**Crystals of four elements: computed volume per atom and density**

For 13 crystals of four elements, the volume per atom and density given here come from PBE calculations run in CP2K 2026.2. PBE usually gives volumes slightly larger than measured, and so densities slightly too low.

```
crystal      structure  volume per atom (Å³)  density (g/cm³)
SiGeSO3             P1                  17.7              2.8
SiGe3N4O2           P1                  13.8              4.0
NaLiGe4N6           Cm                  12.1              4.6
Ge2Sn2Te3Se         Cm                  30.7              5.7
ZnCoTeO            R3m                  17.2              6.5
SrHfAl2O6          R32                  10.5              6.6
Ni3PdSi2Ge2         Pm                  13.8              7.3
Pb10TeSeS8         P-1                  28.5              7.4
ScTiBi2O6           R3                  13.4              7.5
Lu2YBiO6        P4/mmm                  15.0              8.3
NbMoCN            P3m1                  10.7              8.3
Ta2W2Si7Ge          Pm                  14.4              9.6
Pt2Ru2Si3Ge         Pm                  14.9             10.5
```

The volume per atom ranges from 10.5 Å³ for SrHfAl2O6 to 30.7 Å³ for Ge2Sn2Te3Se. Knowing the volume per atom of a crystal here says little about its density.

To obtain the density in g/cm³, divide the mean atomic mass (u) by the volume per atom (Å³) and multiply by 1.6605. Averaged over the 3 crystals that contain tellurium, the volume per atom is 25.5 Å³, compared with 13.6 Å³ for the rest.